### Ionisation energy, minimum direct gap and electron affinity, computed for films that contain selenium

We calculated ionisation energy, minimum direct gap and electron affinity for 14 films that contain selenium with LDA, using VASP, and put the results in the table below. All structures had already been relaxed with PBE before these calculations.

| crystal | crystal structure | film | ionisation energy (eV) | minimum direct gap (eV) | electron affinity (eV) |
|---|---|---|---|---|---|
| HgCdSe2(11-20) | P3m1 | 8.8 Å | 5.9 | 0.957 | 4.92 |
| GeSe2(110) | I-42d | 8.5 Å | 6.3 | 1.440 | 4.88 |
| Li2Nb2SeO5(10-11) | – | 9 Å, Se at the surface | 6.8 | 2.082 | 4.82 |
| ZnCdTeSe(11-20) | R3m | 19.7 Å | 5.6 | 0.841 | 4.76 |
| BiSeCl(001) | Pnma | 11.7 Å | 6.3 | 1.605 | 4.74 |
| ZnSe2(110) | Pa-3 | 6.7 Å | 5.3 | 0.668 | 4.67 |
| ZnHgSe2(11-20) | P3m1 | 6.3 Å | 6.0 | 1.352 | 4.63 |
| ZnCd2SeS2(11-20) | P3m1 | 8.3 Å | 6.1 | 1.533 | 4.62 |
| Cd4SeS3(010) | Cm | 6.4 Å | 6.2 | 1.773 | 4.47 |
| Si2SeO3(0001) | – | 7 Å, Se at the surface | 6.6 | 2.176 | 4.42 |
| Al2SeS(100) | Pmn2_1 | 9.4 Å | 5.4 | 1.240 | 4.37 |
| Sn2SeS(100) | Pmn2_1 | 4.1 Å | 5.1 | 0.994 | 4.35 |
| BeCdTeSe(11-20) | P3m1 | 12.5 Å | 5.7 | 1.395 | 4.30 |
| Pb2SeS(11-20) | R-3m | 8.6 Å | 4.9 | 1.237 | 3.78 |

The range of ionisation energy runs from 4.9 eV for Pb2SeS(11-20) up to 6.8 eV for Li2Nb2SeO5(10-11). Roughly speaking, crystals with a larger minimum direct gap tend to have a higher ionisation energy too. Al2SeS(100) and HgCdSe2(11-20) don't follow the trend. The minimum direct gap of Al2SeS(100) is 1.240 eV, that of HgCdSe2(11-20) 0.957 eV, yet Al2SeS(100) has the lower ionisation energy: 5.4 eV against 5.9 eV.